Crystals of space group P6/mmm and their elastic constant C11, elastic constant C13 and linear thermal expansion coefficient at 300 K

We calculated the elastic constant C11, elastic constant C13 and linear thermal expansion coefficient at 300 K of 10 crystals of space group P6/mmm with PET-OMAD-S, using UPET 0.3.1, and collected the results in the table.

```
crystal  C11 (GPa)  C13 (GPa)  linear thermal expansion at 300 K (×10⁻⁶/K)
CaZn5          111       44.2                                        22.89
SrZn5           95       43.4                                        22.78
BaPd5          152       96.4                                        12.15
SrPd5          179       95.7                                        11.73
CaPd5          201       96.3                                        10.19
Y3ZrB8         381       73.3                                         7.56
YB2            329       78.3                                         7.39
MgTi3B8        560       72.1                                         6.81
Hf3TaB8        541      140.4                                         6.62
HfTa3B8        547      183.2                                         6.54
```

Compare the linear thermal expansion coefficient at 300 K and elastic constant C11 columns: a larger linear thermal expansion coefficient at 300 K tends to go with a lower elastic constant C11. An exception is CaZn5: its linear thermal expansion coefficient at 300 K is larger than that of SrZn5 (22.89 ×10⁻⁶/K against 22.78 ×10⁻⁶/K), yet its elastic constant C11 is higher (111 GPa against 95 GPa). The linear thermal expansion coefficient at 300 K ranges from 6.54 ×10⁻⁶/K for HfTa3B8 up to 22.89 ×10⁻⁶/K for CaZn5.